**Energy above the bulk, layer spacing and mean nearest-neighbour distance across sheets that contain sulfur**

The table lists the energy above the bulk, layer spacing and mean nearest-neighbour distance of 11 sheets that contain sulfur, calculated with PET-OMat-S+D3(BJ) in UPET.

| crystal | form | energy above the bulk (J/m²) | layer spacing (Å) | mean nearest-neighbour distance (Å) |
|---|---|---|---|---|
| Hg3AsSe3SI | 3 layers | 0.45 | 4.8471 | 2.533 |
| HfS2 | 4 layers | 0.43 | 5.7400 | 2.538 |
| MnS2 | 2 layers | 0.50 | 5.7648 | 2.228 |
| SnSeS | 3 layers | 0.36 | 5.9269 | 2.643 |
| GeSeS | 3 layers | 0.36 | 6.0160 | 2.479 |
| Hf2Se3S | 2 layers | 0.43 | 6.0512 | 2.612 |
| WMo3S8 | 2 layers | 0.51 | 6.1224 | 2.400 |
| Mo2SeS3 | 4 layers | 0.55 | 6.1907 | 2.418 |
| WSeS | 5 layers | 0.57 | 6.3057 | 2.452 |
| WMoSe3S | 3 layers | 0.56 | 6.3573 | 2.469 |
| As4Se3S3 | 3 layers | 0.49 | 6.5150 | 2.427 |

The mean nearest-neighbour distance is largest for SnSeS (2.643 Å) and smallest for MnS2 (2.228 Å). The mean nearest-neighbour distance tends to be smaller where the energy above the bulk is higher. WSeS runs against this: its energy above the bulk is higher than that of MnS2 (0.57 J/m² against 0.50 J/m²), but its mean nearest-neighbour distance is larger (2.452 Å against 2.228 Å).